Calculated bulk modulus, formation energy and elastic constant C33 of crystals that contain zinc

I calculated bulk modulus, formation energy and elastic constant C33 for 15 crystals that contain zinc with MACE-MPA-0, using MACE. The results are collected in the table below. I note that calculations like these cannot tell which of the crystals can be made. Some of them exist only on paper.

```json
[
  {"crystal": "Zn2GaAgTe4", "structure": "I-42m", "bulk modulus (GPa)": 41, "formation energy (eV/atom)": -0.40, "C33 (GPa)": 53.00},
  {"crystal": "Mg3ZnSe4", "structure": "P-6m2", "bulk modulus (GPa)": 48, "formation energy (eV/atom)": -1.04, "C33 (GPa)": 65.48},
  {"crystal": "ZnPbTe2", "structure": "R-3m", "bulk modulus (GPa)": 45, "formation energy (eV/atom)": -0.29, "C33 (GPa)": 73.39},
  {"crystal": "Y3Zn2Cu", "structure": "P4/mmm", "bulk modulus (GPa)": 62, "formation energy (eV/atom)": -0.32, "C33 (GPa)": 84.31},
  {"crystal": "CaLa2HfZn4", "structure": "R-3m", "bulk modulus (GPa)": 50, "formation energy (eV/atom)": -0.22, "C33 (GPa)": 91.68},
  {"crystal": "ZnBeS2", "structure": "P-4m2", "bulk modulus (GPa)": 80, "formation energy (eV/atom)": -0.91, "C33 (GPa)": 121.75},
  {"crystal": "Zn2AgBO4", "structure": "I-42m", "bulk modulus (GPa)": 145, "formation energy (eV/atom)": -1.57, "C33 (GPa)": 142.98},
  {"crystal": "YZnPt", "structure": "I4mm", "bulk modulus (GPa)": 92, "formation energy (eV/atom)": -0.79, "C33 (GPa)": 151.91},
  {"crystal": "CaZnO2", "structure": "P-6m2", "bulk modulus (GPa)": 100, "formation energy (eV/atom)": -2.17, "C33 (GPa)": 168.36},
  {"crystal": "Zn5CdO6", "structure": "P3m1", "bulk modulus (GPa)": 118, "formation energy (eV/atom)": -1.48, "C33 (GPa)": 196.87},
  {"crystal": "Zn4CdO5", "structure": "R3m", "bulk modulus (GPa)": 115, "formation energy (eV/atom)": -1.46, "C33 (GPa)": 204.80},
  {"crystal": "Mg2Zn2GeSn3O12", "structure": "R3", "bulk modulus (GPa)": 151, "formation energy (eV/atom)": -1.95, "C33 (GPa)": 222.73},
  {"crystal": "Zn2Fe3Ni5", "structure": "P4/mmm", "bulk modulus (GPa)": 162, "formation energy (eV/atom)": -0.11, "C33 (GPa)": 235.82},
  {"crystal": "Ca2ZnO3", "structure": "P-3m1", "bulk modulus (GPa)": 124, "formation energy (eV/atom)": -2.51, "C33 (GPa)": 242.21},
  {"crystal": "ZnAlNi6C2", "structure": "P4/mmm", "bulk modulus (GPa)": 182, "formation energy (eV/atom)": -0.15, "C33 (GPa)": 317.05}
]
```

I see no clear relation between the elastic constant C33 and the formation energy in this table. The 6 crystals that contain oxygen have a mean formation energy of −1.86 eV/atom. The others have a mean of −0.47 eV/atom.